Listed below are 12 crystals that contain lead with their bulk modulus and transverse speed of sound. All values were calculated with SevenNet-l3i5 in SevenNet.

```
crystal     structure  bulk modulus (GPa)  transverse speed of sound (km/s)
TiSnPb2O6        Amm2               62.10                               2.0
Pb2SeS         P4/mmm               49.05                               1.7
La2TiPbO6         R-3               86.87                               2.3
ScTaPb2S6        C2/m               66.05                               1.9
Ba3Nb2PbO9      P-3m1               97.29                               2.4
Nb3SnPb2O9     P4/mmm              168.97                               2.7
CdAg2Pb          Pmm2               52.81                               0.7
MgBePb2As4        I-4               50.46                               1.4
Mg2PbO4        spinel              107.84                               2.7
Al2PbB2O7         R32               94.95                               2.8
SiGeSnPbO8         P2              177.96                               3.2
Ti2SnPbO6         R-3               78.75                               2.4
```

The transverse speed of sound is highest for SiGeSnPbO8 (3.2 km/s) and lowest for CdAg2Pb (0.7 km/s). The transverse speed of sound and the bulk modulus broadly rise together: the crystals with a higher transverse speed of sound mostly have a higher bulk modulus. Against this tendency, Pb2SeS has a higher transverse speed of sound than CdAg2Pb (1.7 km/s against 0.7 km/s) and still a lower bulk modulus (49.05 GPa against 52.81 GPa). The mean transverse speed of sound is 2.6 km/s among the 8 crystals that contain oxygen and 1.4 km/s among the others.